### Calculated change in volume per atom, distance to the site's neighbours and maximum atomic spin moment of point defects in crystals that contain aluminium

For 10 point defects in crystals that contain aluminium, I calculated the change in volume per atom, distance to the site's neighbours and maximum atomic spin moment with r2SCAN, using VASP. The values are collected below.

\begin{tabular}{lrrrrr}
\hline
crystal & crystal structure & defect & change in volume (\%) & mean distance to neighbours (Å) & max. spin moment of an atom (μB) \\
\hline
AlBN2 & Pmc2\_1 & Cd-doped, cell of 32 atoms & 2.85 & 2.1058 & 0.2 \\
Al2B3N5 & R3m & Pb-doped, cell of 40 atoms & 3.67 & 2.1282 & 0.3 \\
Sc5Al3N8 & P-6m2 & 12.5\% C & 1.71 & 2.1471 & 0.4 \\
AlBO3 & R-3c & 4.17\% P & 5.34 & 1.7859 & 0.4 \\
Al2O3 & R-3c & Se-doped, cell of 40 atoms & 2.82 & 2.2010 & 0.5 \\
AlInO3 & R32 & N-doped, cell of 40 atoms & 0.53 & 2.0590 & 0.5 \\
AlTlF4 & P4/mmm & 12.5\% O & -1.58 & 1.8889 & 0.6 \\
Al2In2Sb3As & Pmm2 & 12.5\% Ti & -0.54 & 2.7345 & 0.9 \\
TiAlCu2 & Heusler & 12.5\% V & -0.27 & 2.6029 & 2.1 \\
V2AlO4 & Imma & Mn-doped, cell of 28 atoms & 0.69 & 2.1164 & 4.4 \\
\hline
\end{tabular}

There is a general tendency for the maximum atomic spin moment to be smaller in crystals whose change in volume per atom is larger, with some departures. Compare Mn-doped V2AlO4 with AlTlF4 with 12.5% O. The change in volume per atom is 0.69 % for Mn-doped V2AlO4 and −1.58 % for AlTlF4 with 12.5% O, so it is larger for Mn-doped V2AlO4, yet the maximum atomic spin moment of Mn-doped V2AlO4, 4.4 μB, is larger than the 0.6 μB of AlTlF4 with 12.5% O.